Calculated densities of states at the Fermi level for crystals that contain tungsten

The table below lists the densities of states at the Fermi level of 6 crystals that contain tungsten, calculated with r2SCAN in VASP. These calculations start from structures relaxed with PBEsol. The mean atomic mass is not a result of the calculations. It follows directly from the chemical formula.

| crystal | structure | mean atomic mass (u) | DOS at the Fermi level (states/eV per atom) |
|---|---|---|---|
| TiWCN | P-3m1 | 64 | 0.7 |
| WMo3N4 | P-6m2 | 66 | 0.3 |
| WC2 | P6_222 | 69 | 0.3 |
| TaWCN | Cm | 98 | 0.1 |
| AlW2N | P6_3/mmc | 102 | 0.4 |
| WPb2 | P6_222 | 199 | 0.5 |

The highest density of states at the Fermi level in the table belongs to TiWCN, with 0.7 states/eV per atom. The lowest belongs to TaWCN, with 0.1 states/eV per atom. Knowing the density of states at the Fermi level of a crystal in this table says little about its mean atomic mass.